### Volume per atom and Young's modulus of crystals of space group C2

The following table gives calculated values of volume per atom and Young's modulus for 12 crystals of space group C2. All calculations used rigid-ion Morse and were run in LAMMPS.

| crystal | volume per atom (Å³) | Young's modulus (GPa) |
|---|---|---|
| MgZn3Si4O12 | 11.088 | 129.66 |
| Ca2ZnCoSi4O12 | 11.203 | 146.11 |
| Zr6TiGeO16 | 11.376 | 286.19 |
| ZnSi2SnO7 | 11.466 | 206.60 |
| Ca2SiGeSn2O10 | 12.855 | 120.71 |
| MgZn3Ge4O12 | 12.914 | 68.43 |
| Si3GeO8 | 14.488 | 43.57 |
| Si3SnO8 | 14.773 | 37.71 |
| Si2SnO6 | 14.823 | 35.33 |
| Si6GeSnO16 | 14.830 | 38.76 |
| Ti2GeO6 | 18.466 | 50.45 |
| SnSiO4 | 19.869 | 45.18 |

A higher Young's modulus mostly goes with a smaller volume per atom in this table. The trend does not hold for every pair. Ti2GeO6 has the higher Young's modulus (50.45 GPa against 37.71 GPa), yet its volume per atom is larger than that of Si3SnO8 (18.466 Å³ against 14.773 Å³).